GPAW 26.7.0 was used with rSCAN to calculate minimum direct gap, ionisation energy and electron affinity. The calculations cover 11 films that contain gallium. The table below gives the results. Structure relaxation was done in a separate step with PBE.

```
crystal         crystal structure    film  minimum direct gap (eV)  ionisation energy (eV)  electron affinity (eV)
CsGaS2(001)                  C2/c  11.0 Å                    3.020                   5.530                     2.5
Ga2O3(100)                   C2/m  12.1 Å                    2.568                   7.487                     4.9
AlGa2P3(100)               Cmc2_1  11.6 Å                    2.059                   5.884                     3.9
Ga3AsP2(11-20)               P3m1   7.9 Å                    1.843                   5.564                     4.1
GaP(10-10)               wurtzite  13.4 Å                    1.808                   5.566                     3.9
AlGa2As3(100)                Imm2   8.1 Å                    1.599                   5.443                     4.0
AlGaSbP(11-20)                R3m   8.3 Å                    1.359                   5.316                     4.1
GaIn2As2P(100)              I-4m2   8.4 Å                    1.183                   5.272                     4.1
GaAs(110)             zinc blende  16.3 Å                    1.040                   5.233                     4.2
GaAlSb2(11-20)                R3m  11.0 Å                    0.857                   4.964                     4.1
Ga2AsN(11-20)                P3m1   7.3 Å                    0.762                   5.260                     4.5
```

The ionisation energy and the minimum direct gap mostly rise together. Where the ionisation energy is higher, the minimum direct gap is usually larger too. Compare AlGa2P3(100) with CsGaS2(001). The ionisation energy is 5.884 eV for AlGa2P3(100) and 5.530 eV for CsGaS2(001), so it is higher for AlGa2P3(100). The minimum direct gap is 2.059 eV for AlGa2P3(100) and 3.020 eV for CsGaS2(001), which is smaller for AlGa2P3(100). For CsGaS2(001) the ionisation energy is 5.530 eV, and for Ga3AsP2(11-20) it is 5.564 eV. These are close. The minimum direct gap is 3.020 eV and 1.843 eV, which is a clear difference. The largest minimum direct gap in the table is that of CsGaS2(001), 3.020 eV. The smallest is that of Ga2AsN(11-20), 0.762 eV. The mean minimum direct gap is 1.285 eV for the 5 crystals that contain arsenic and 1.945 eV for all others.